I ran LDA calculations in the unnamed code for 7 films with (11-20) faces, and the table gives the resulting mean nearest-neighbour distance and electron affinity.

| crystal | crystal structure | film | mean nearest-neighbour distance (Å) | electron affinity (eV) |
|---|---|---|---|---|
| Na2BrCl(11-20) | R-3m | 8.0 Å | 2.693 | 2.39 |
| MgCdS2(11-20) | P3m1 | 6.0 Å | 2.394 | 3.87 |
| AlInP2(11-20) | R3m | 8.0 Å | 2.386 | 4.39 |
| InCuPI(11-20) | R3m | 10.3 Å | 2.350 | 4.26 |
| Al4C3(11-20) | R-3m | 8.3 Å | 1.943 | 4.02 |
| Si3GeSnC3(11-20) | P3m1 | 8.3 Å | 1.934 | 4.54 |
| MoSiC2(11-20) | P6_3mc | 6.1 Å | 1.855 | 5.00 |

There is a general tendency for the mean nearest-neighbour distance to be smaller in crystals whose electron affinity is larger, with some departures. An exception is AlInP2(11-20): its electron affinity (4.39 eV) is larger than that of Al4C3(11-20) (4.02 eV), yet its mean nearest-neighbour distance (2.386 Å) is larger than that of Al4C3(11-20) (1.943 Å). The electron affinity ranges from 2.39 eV for Na2BrCl(11-20) to 5.00 eV for MoSiC2(11-20).